# Computed volume per atom and lattice parameter b of crystals of space group Cmc2_1 that contain sulfur

The table below lists volume per atom and lattice parameter b for 9 crystals of space group Cmc2_1 that contain sulfur, all calculated with Stillinger-Weber in LAMMPS.

```
crystal    volume per atom (Å³)   b (Å)
Zn2CdS3                   21.35  6.7782
Zn3Se2S                   21.88  6.8590
Zn2CdSeS2                 22.45  6.8998
Zn3TeS2                   22.74  6.9443
Cd2HgS3                   24.93  7.1565
Cd3SeS2                   25.75  7.2354
CdHg2SeS2                 25.96  7.2556
CdHg2Se2S                 26.97  7.3515
Cd3TeS2                   27.57  7.4146
```

Cd3TeS2 comes out on top for volume per atom with 27.57 Å³, while Zn2CdS3 sits at the bottom with 21.35 Å³. There are no exceptions here: the order by volume per atom and the order by lattice parameter b are identical. For volume per atom, the mean is 22.11 Å³ across the 4 crystals that contain zinc and 26.24 Å³ across the others.